Here are 11 films that contain nitrogen. The columns show electron affinity and band gap. These are calculated values. The method is PBEsol, and the program is VASP.

| crystal | crystal structure | film | electron affinity (eV) | band gap (eV) |
|---|---|---|---|---|
| In2PN(110) | – | 8 Å, N at the surface | 4.7 | 0.21 |
| AlGaIn2N4(11-20) | R3m | 8.3 Å | 4.6 | 0.62 |
| Ta3N5(001) | Cmcm | 15.4 Å | 3.6 | 1.16 |
| Mg2Be4P3N(010) | Cm | 7.0 Å | 3.5 | 1.39 |
| Sr4MgZnN4(100) | Cmmm | 10.8 Å | 2.9 | 0.19 |
| Sc3Al2N5(110) | I4/mmm | 8.7 Å | 2.8 | 0.82 |
| Hf2AgN3(11-20) | R-3m | 6.5 Å | 2.8 | 1.66 |
| Sc3InN4(100) | I4/mmm | 4.5 Å | 2.6 | 1.35 |
| AlB2N3(11-20) | P3m1 | 5.5 Å | 2.6 | 2.74 |
| YScInN3(010) | Imm2 | 4.7 Å | 2.4 | 1.45 |
| Y2Al5In3N10(11-20) | – | 8 Å, Y at the surface | 2.2 | 1.46 |

The band gap and the electron affinity tend to move in opposite directions. A larger band gap usually comes with a smaller electron affinity. An exception is Mg2Be4P3N(010) compared with Sc3Al2N5(110). Its band gap is larger: 1.39 eV versus 0.82 eV. Its electron affinity is larger: 3.5 eV versus 2.8 eV. The top value of the electron affinity belongs to In2PN(110): 4.7 eV. The bottom value belongs to Y2Al5In3N10(11-20): 2.2 eV.